Crystals that contain cobalt: Young's modulus and elastic constant C13

The table lists Young's modulus and elastic constant C13 for 12 crystals that contain cobalt, calculated with r2SCAN in the unnamed code.

| crystal | structure | Young's modulus (GPa) | C13 (GPa) |
|---|---|---|---|
| CoNiSn2 | P4/mmm | 45.04 | 113 |
| V2MnCoBi2 | R3m | 101.60 | 125 |
| Ti3Co4Cu | R-3m | 128.79 | 135 |
| V7Co | I4/mmm | 168.72 | 147 |
| Ti3Co4Pt | R-3m | 191.62 | 140 |
| Al4Co2AgRu | I4/mmm | 256.86 | 139 |
| TiCo2Si2 | I4/mmm | 263.56 | 127 |
| TaAlCoRu | P4mm | 265.48 | 138 |
| Mn4Co3Ni | P4/mmm | 275.84 | 137 |
| TiNbCo6 | P-6m2 | 319.39 | 142 |
| NbCo6Mo | P-6m2 | 360.88 | 162 |
| TiCo6W | P-6m2 | 368.21 | 150 |

TiCo6W tops the table in Young's modulus with 368.21 GPa, while CoNiSn2 comes last with 45.04 GPa. In most pairs, the crystal with the higher Young's modulus also has the higher elastic constant C13. An exception appears with Mn4Co3Ni (Young's modulus 275.84 GPa, elastic constant C13 137 GPa) and V7Co (Young's modulus 168.72 GPa, elastic constant C13 147 GPa): the crystal with the higher Young's modulus, Mn4Co3Ni, has the lower elastic constant C13. These results do not show that each crystal can be made. Some of them exist only on paper.